This memo covers 11 crystals of space group P4/mmm that contain nitrogen. For each one the table gives longitudinal speed of sound and heat capacity at 300 K, as calculated with PBEsol in VASP.

```
crystal   longitudinal speed of sound (km/s)  isobaric heat capacity at 300 K (J/(K·mol of atoms))
Ti2CN                                 10.353                                                 17.83
ScTiN2                                10.142                                                 18.81
GaAlN2                                 9.197                                                 18.62
ScZrN2                                 9.022                                                 19.36
ZrTiN2                                 8.846                                                 19.78
ScHfN2                                 7.401                                                 19.27
TiInN2                                 7.103                                                 21.37
ZrHfN2                                 6.852                                                 19.99
ZrHf3N4                                6.441                                                 20.01
ZrInN2                                 6.292                                                 21.64
Sr2CaBiN                               4.387                                                 23.83
```

Ti2CN comes out on top for longitudinal speed of sound with 10.353 km/s, while Sr2CaBiN sits at the bottom with 4.387 km/s. In most cases a higher heat capacity at 300 K goes along with a lower longitudinal speed of sound. Compare ScTiN2 with GaAlN2: ScTiN2 has the higher heat capacity at 300 K, 18.81 J/(K·mol of atoms) against 18.62 J/(K·mol of atoms), and still its longitudinal speed of sound is higher, 10.142 km/s against 9.197 km/s.